The table lists the formation energy, volume per atom and density of 17 crystals of space group Cm that contain carbon. All values were calculated with r2SCAN in VASP.

| crystal | formation energy (eV/atom) | volume per atom (Å³) | density (g/cm³) |
|---|---|---|---|
| GePb3C2 | 1.1345 | 22.68 | 8.76 |
| GePb2C | 0.9003 | 24.78 | 8.36 |
| Si5Sn2C5 | 0.6536 | 18.24 | 3.32 |
| Si2SnC2 | 0.5619 | 14.39 | 4.59 |
| Si3Sn5C2 | 0.5047 | 20.82 | 5.60 |
| Si5Ge4C5 | 0.4704 | 13.69 | 4.26 |
| Si3Pb5C2 | 0.4679 | 23.67 | 8.03 |
| SnGeSiC | 0.4158 | 18.30 | 5.25 |
| Si3Ge5C2 | 0.3465 | 17.02 | 4.60 |
| TaSi2Ge2C | 0.3122 | 17.15 | 6.36 |
| WSiC2 | 0.2610 | 11.62 | 8.43 |
| ZrSi5Ge4C2 | 0.0972 | 18.20 | 4.15 |
| Ti3Ge3SnC | −0.1034 | 16.66 | 6.13 |
| Ta3W3C5 | −0.2933 | 11.40 | 15.29 |
| TaNb2W3C5 | −0.3088 | 11.67 | 12.66 |
| ScInC3N6 | −0.4176 | 11.56 | 3.65 |
| Hf5P2CN2 | −1.3673 | 14.29 | 11.55 |

Crystals with a higher formation energy mostly have a larger volume per atom as well. The tendency has exceptions. Compare Si5Ge4C5 with ZrSi5Ge4C2. The formation energy of Si5Ge4C5 is higher, at 0.4704 eV/atom versus 0.0972 eV/atom. Its volume per atom, at 13.69 Å³ versus 18.20 Å³, is smaller all the same. Averaged over the 3 crystals that contain lead, the volume per atom is 23.71 Å³. Averaged over all others, it is 15.36 Å³. Si5Ge4C5 and Si3Pb5C2 have nearly the same formation energy, at 0.4704 eV/atom and 0.4679 eV/atom. Their volume per atom differs clearly, at 13.69 Å³ and 23.67 Å³. The largest volume per atom here is 24.78 Å³, for GePb2C. The smallest is 11.40 Å³, for Ta3W3C5.